This table covers 17 point defects in crystals that contain selenium. For each crystal it gives the maximum shift of a host atom and defect formation energy. The values come from calculations with PET-MAD-S 1.6+D3(BJ) in UPET.

```
crystal      crystal structure                                                                         defect  max. shift of a host atom (Å)  defect formation energy (eV)
MoSeS                    P-6m2                              Se-on-Mo antisite (next to 6 S), cell of 24 atoms                          0.138                          5.88
ScCu3Se3                   R-3                                                   Sc vacancy, cell of 27 atoms                          0.122                          4.44
Zr2Sn2Se5S3                 Cm                            Sn vacancy (next to 1 S and 5 Se), cell of 23 atoms                          1.054                          3.75
BaCu2Se2                I4/mmm                                            Cu-on-Se antisite, cell of 25 atoms                          0.194                          3.37
WSeS                     P-6m2                                                   Se vacancy, cell of 23 atoms                          0.102                          3.17
Na3SbSe4                 I-43m                                            Sb-on-Na antisite, cell of 32 atoms                          0.663                          3.04
TiSn2Se6                 P-3m1                                            Sn-on-Ti antisite, cell of 36 atoms                          0.100                          2.49
BiSbTe2Se                  R3m                                              Te interstitial, cell of 36 atoms                          1.176                          1.98
InSb3Se6                   R3m                                     Se vacancy (site 6 of 6), cell of 29 atoms                          0.493                          1.96
BiSb3Te4Se2                R3m                                     Te vacancy (site 4 of 4), cell of 29 atoms                          0.345                          1.85
Sn2SeS3                   Ima2                                              Se interstitial, cell of 25 atoms                          1.293                          1.82
Zn2TeSe                   P3m1                                              Se interstitial, cell of 37 atoms                          1.280                          1.54
SnSe2                CdI2 type                                                   Se vacancy, cell of 26 atoms                          0.285                          1.43
Sb2Se3                    Pnma                              Se-on-Sb antisite (5-fold site), cell of 40 atoms                          0.251                          0.92
Al2SeS                   P-6m2                                             Se-on-S antisite, cell of 32 atoms                          0.036                          0.49
WMoSe4                   P-6m2  W-on-Mo antisite, +0.75% biaxial strain in the (0001) plane, cell of 24 atoms                          0.013                          0.37
In2SeS                     R3m                                             Se-on-S antisite, cell of 28 atoms                          0.037                          0.16
```

In this table the maximum shift of a host atom and the defect formation energy show no clear relation. 3 crystals in the table contain tellurium. Their mean maximum shift of a host atom is 0.934 Å. The mean for the others is 0.342 Å. The Se interstitial in Sn2SeS3 has the largest maximum shift of a host atom, with 1.293 Å. The W-on-Mo antisite in WMoSe4 has the smallest, with 0.013 Å.

Defects are treated as neutral. The reference for exchanged atoms is the pure elements.